### Crystals of four elements: calculated formation energy and density of states near the Fermi level

The following table gives the formation energy and density of states near the Fermi level of 11 crystals of four elements, as calculated with PBEsol in Quantum ESPRESSO. The calculations themselves did not show that all the crystals were attainable, and some were known only as theoretical structures.

<table>
<tr><th>crystal</th><th>formation energy (eV/atom)</th><th>DOS within 0.2 eV of the Fermi level (states/eV per atom)</th></tr>
<tr><td>RuMoSiC (P3m1)</td><td>-0.0229</td><td>0.97</td></tr>
<tr><td>InB3AsN3 (P3m1)</td><td>-0.0942</td><td>0.15</td></tr>
<tr><td>La6ZnInC2 (P4/mmm)</td><td>-0.1750</td><td>1.01</td></tr>
<tr><td>PtPb3TeSe3 (P4/mmm)</td><td>-0.1854</td><td>0.33</td></tr>
<tr><td>LiInPtPb (F-43m)</td><td>-0.3321</td><td>0.33</td></tr>
<tr><td>Al3InSbN3 (Pm)</td><td>-0.5190</td><td>0.21</td></tr>
<tr><td>AlGaNiRu (P4mm)</td><td>-0.5456</td><td>0.35</td></tr>
<tr><td>HfNb2VC4 (R3m)</td><td>-0.6698</td><td>0.40</td></tr>
<tr><td>K4CrCuS4 (I222)</td><td>-0.8984</td><td>0.49</td></tr>
<tr><td>Ti2NbVN4 (R3m)</td><td>-1.5750</td><td>0.49</td></tr>
<tr><td>TiVPb2O6 (P4/mmm)</td><td>-2.1736</td><td>0.25</td></tr>
</table>

The formation energy ranged from -2.1736 eV/atom for TiVPb2O6 to -0.0229 eV/atom for RuMoSiC. For these crystals, the density of states near the Fermi level was not a useful guide to the formation energy, as the two showed no clear relation.